Computed phonon-limited resistivity at 300 K, density of states near the Fermi level and volume per atom for crystals that contain zirconium

The phonon-limited resistivity at 300 K, density of states near the Fermi level and volume per atom of 18 crystals that contain zirconium are listed in the table below. All values were calculated at the r2SCAN level with the unnamed plane-wave code.

| crystal | structure | resistivity from phonons at 300 K (μΩ cm) | DOS within 0.2 eV of the Fermi level (states/eV per atom) | volume per atom (Å³) |
|---|---|---|---|---|
| ZrTi3C4 | Cmmm | 16 | 0.13 | 10.9 |
| Zr2HfN3 | P-3m1 | 17 | 0.30 | 11.9 |
| Zr3NbC4 | Cmmm | 20 | 0.22 | 12.6 |
| Zr3Al | Cu3Au type | 36 | 0.71 | 20.9 |
| ZrTaC2 | P-4m2 | 18 | 0.33 | 15.1 |
| ZrP | P6_3/mmc | 29 | 0.30 | 18.7 |
| ZrTi3N4 | I4/mmm | 22 | 0.42 | 10.2 |
| ZrNb2WN4 | P3m1 | 117 | 0.39 | 10.8 |
| Zr3Al3NiCu2 | P-62m | 59 | 0.47 | 16.3 |
| Zr3C | R-3c | 104 | 0.82 | 19.1 |
| Zr4CN3 | I4/mmm | 15 | 0.28 | 12.3 |
| ZrZnNi4 | F-43m | 32 | 0.59 | 12.6 |
| Zr4CN3 | Cmmm | 15 | 0.29 | 12.3 |
| ZrTaV2Ge2 | P4mm | 27 | 0.38 | 15.9 |
| ZrTi3N4 | Pm-3m | 23 | 0.42 | 10.2 |
| ZrVC | R3m | 37 | 0.79 | 13.9 |
| ZrTi3N4 | Pmmm | 25 | 0.39 | 10.2 |
| ZrTaSi | Ima2 | 27 | 0.51 | 17.5 |

Crystals with a higher phonon-limited resistivity at 300 K tend to have a higher density of states near the Fermi level as well. A deviation is observed for ZrP compared with ZrTi3N4 (I4/mmm). Its phonon-limited resistivity at 300 K is higher (29 μΩ cm against 22 μΩ cm), but its density of states near the Fermi level (0.30 states/eV per atom) is lower than that of ZrTi3N4 (I4/mmm) (0.42 states/eV per atom).